Calculated elastic constant C44, lattice parameter a and bulk modulus of crystals with the half-Heusler structure that contain germanium

For 12 crystals with the half-Heusler structure that contain germanium, MACE 0.3.16 calculations at the MACE-MPA-0 level give the elastic constant C44, lattice parameter a and bulk modulus shown below.

| crystal | C44 (GPa) | a (Å) | bulk modulus (GPa) |
|---|---|---|---|
| HfNiGe | 82.7 | 5.8567 | 151 |
| HfPtGe | 73.4 | 6.1681 | 164 |
| NaAlGe | 13.5 | 6.3869 | 42 |
| NiReGe | 39.0 | 5.6446 | 195 |
| PdGeAs | 8.0 | 6.0974 | 83 |
| LiInGe | 24.3 | 6.3688 | 43 |
| PtGeAs | 25.5 | 6.1108 | 120 |
| LiAlGe | 34.1 | 5.9939 | 57 |
| ZrPtGe | 72.6 | 6.1953 | 164 |
| NiSiGe | 32.1 | 5.6245 | 127 |
| TiNiGe | 75.5 | 5.6652 | 139 |
| ZrNiGe | 78.3 | 5.8956 | 154 |

The highest elastic constant C44 belongs to HfNiGe (82.7 GPa), the lowest to PdGeAs (8.0 GPa). The bulk modulus is mostly higher where the elastic constant C44 is higher. HfNiGe and NiReGe break the pattern. The elastic constant C44 of HfNiGe is higher (82.7 GPa against 39.0 GPa), but its bulk modulus is lower (151 GPa against 195 GPa). Mean elastic constant C44: 61.5 GPa for the 5 crystals that contain nickel, 35.9 GPa for the rest.